# Table of density of states near the Fermi level and volume per atom for crystals that contain barium

The table lists the density of states near the Fermi level and volume per atom of 8 crystals that contain barium, as calculated with r2SCAN+D3(BJ) in GPAW 26.7.0.

```
crystal,DOS within 0.2 eV of the Fermi level (states/eV per atom),volume per atom (Å³)
BaAl2C2 (P-3m1),0.20,15.234
BaAl4 (I4/mmm),0.24,23.315
BaAu5 (P6/mmm),0.45,22.181
BaAlSi (P-6m2),0.46,27.583
Ba2P (R-3m),0.49,50.289
Ba2N (R-3m),0.52,35.255
BaSi2 (P6/mmm),0.57,24.835
Ba3MgO (Pm-3m),0.90,34.912
```

Ba3MgO shows the highest density of states near the Fermi level of the table and BaAl2C2 the lowest. Crystals with a larger volume per atom mostly have a higher density of states near the Fermi level as well. Not all crystals follow this pattern. For Ba2P, the volume per atom is 50.289 Å³ and thus larger than the 24.835 Å³ of BaSi2, while the density of states near the Fermi level of Ba2P (0.49 states/eV per atom) is lower than that of BaSi2 (0.57 states/eV per atom). Averaged over the 3 crystals that contain aluminium, the density of states near the Fermi level is 0.30 states/eV per atom. The remaining crystals average 0.59 states/eV per atom. A similar volume per atom, 35.255 Å³ for Ba2N and 34.912 Å³ for Ba3MgO, is accompanied by a clearly different density of states near the Fermi level: 0.52 states/eV per atom and 0.90 states/eV per atom respectively.